### Density, formation energy, effective electron mass and effective hole mass for a set of crystals that contain cadmium

The table below lists 7 crystals that contain cadmium with their density, formation energy, effective electron mass and effective hole mass, all calculated with rev-vdW-DF2 in CP2K.

| crystal | structure | density (g/cm³) | formation energy (eV/atom) | electron mass (mₑ) | hole mass (mₑ) |
|---|---|---|---|---|---|
| CdPb4Te4Se | R3m | 7.65 | -0.4158 | 0.174 | 0.26 |
| ZnCd3Te4 | P3m1 | 5.50 | -0.4877 | 0.045 | 0.12 |
| ZnCdTe2 | P3m1 | 5.46 | -0.3906 | 0.053 | 0.14 |
| Zn2Cd2Te3Se | R3m | 5.45 | -0.4454 | 0.046 | 0.14 |
| CaCd2C3N6 | C2/m | 3.84 | -0.3295 | 0.714 | 1.34 |
| Mg3CdSe4 | P-43m | 3.74 | -1.0450 | 0.147 | 0.38 |
| Ca2CdC3N6 | C2/m | 3.04 | -0.6646 | 0.943 | 1.11 |

The highest density in the table belongs to CdPb4Te4Se (7.65 g/cm³), and the lowest to Ca2CdC3N6 (3.04 g/cm³). There is a tendency for a higher density to come with a smaller effective hole mass, with some exceptions. For CdPb4Te4Se against ZnCdTe2 it works the other way: the higher density belongs to CdPb4Te4Se (7.65 g/cm³ against 5.46 g/cm³), but the effective hole mass of CdPb4Te4Se is larger (0.26 mₑ against 0.14 mₑ). Whether all of these crystals can be made is not something these calculations show, and a few exist only on paper.